The table lists the band gap and volume per atom of 13 crystals of space group F-43m that contain silicon, calculated with PBEsol in Quantum ESPRESSO.

\begin{tabular}{lrr}
\hline
crystal & band gap (eV) & volume per atom (Å³) \\
\hline
Mg4SiGeO8 & 3.89 & 9.772 \\
Si5GeN8 & 3.41 & 8.543 \\
HfSi5N8 & 3.14 & 9.163 \\
Mg4SiSnO8 & 3.13 & 10.416 \\
TiSi4GeN8 & 3.05 & 8.986 \\
HfSi4GeN8 & 2.95 & 9.399 \\
ZrSi4GeN8 & 2.87 & 9.428 \\
TiZn4SiO8 & 2.54 & 10.194 \\
Mg4SiPbO8 & 1.74 & 10.777 \\
Zn4SiSnO8 & 1.35 & 10.653 \\
ZnCoRuSi & 0.00 & 11.710 \\
MnAlCoSi & 0.00 & 10.868 \\
Mn2NiSi & 0.00 & 10.892 \\
\hline
\end{tabular}

For Mg4SiGeO8 3.89 eV, Mg4SiSnO8 3.13 eV, Mg4SiPbO8 1.74 eV, the band gap decreases each time the changing element is replaced by the one below it in the group. On the whole, a larger band gap goes with a smaller volume per atom. Compare Mg4SiGeO8 and TiSi4GeN8: the first has the larger band gap, 3.89 eV against 3.05 eV, but its volume per atom is larger, 9.772 Å³ against 8.986 Å³. Whether every one of these crystals can actually be made is not settled by such calculations. Some are known only on paper.